**A survey of hydrogen interstitials in crystals that contain selenium: computed defect formation energy and maximum shift of a host atom**

Calculations with VASP at the PBE+D3(BJ) level supply the defect formation energy and maximum shift of a host atom of the 9 hydrogen interstitials in crystals that contain selenium assembled in the table.

| crystal | crystal structure | defect | defect formation energy (eV) | max. shift of a host atom (Å) |
|---|---|---|---|---|
| W4Se7S | P3m1 | H interstitial, cell of 37 atoms | 1.163 | 0.05 |
| BiSe | P-3m1 | H interstitial, cell of 37 atoms | 1.021 | 0.21 |
| MoSe2 | P6_3/mmc | H interstitial, cell of 25 atoms | 0.994 | 0.05 |
| HfSe2 | CdI2 type | H interstitial, −1.5% biaxial strain in the (0001) plane, cell of 28 atoms | 0.973 | 0.17 |
| ZrSe2 | CdI2 type | H interstitial, cell of 28 atoms | 0.860 | 0.22 |
| Hf3Se2S4 | P-3m1 | H interstitial, cell of 37 atoms | 0.777 | 0.11 |
| Sb8Se5S7 | Pm | H interstitial, cell of 41 atoms | 0.765 | 0.19 |
| PtSe2 | CdI2 type | H interstitial, +1.5% biaxial strain in the (0001) plane, cell of 28 atoms | 0.763 | 0.46 |
| PtSeS | P-3m1 | H interstitial, cell of 25 atoms | 0.675 | 0.46 |

The highest defect formation energy in the set belongs to the H interstitial in W4Se7S (1.163 eV), and the lowest to the H interstitial in PtSeS (0.675 eV). In most of these crystals a higher defect formation energy is matched by a smaller maximum shift of a host atom, although this holds as a tendency rather than a rule. One pair that goes against it is the H interstitial in BiSe and the H interstitial in Hf3Se2S4. Although the H interstitial in BiSe has the higher defect formation energy, 1.021 eV compared with 0.777 eV, its maximum shift of a host atom of 0.21 Å is larger than the 0.11 Å of the H interstitial in Hf3Se2S4.

The defects are neutral, and their energies refer to atoms exchanged with the pure elements.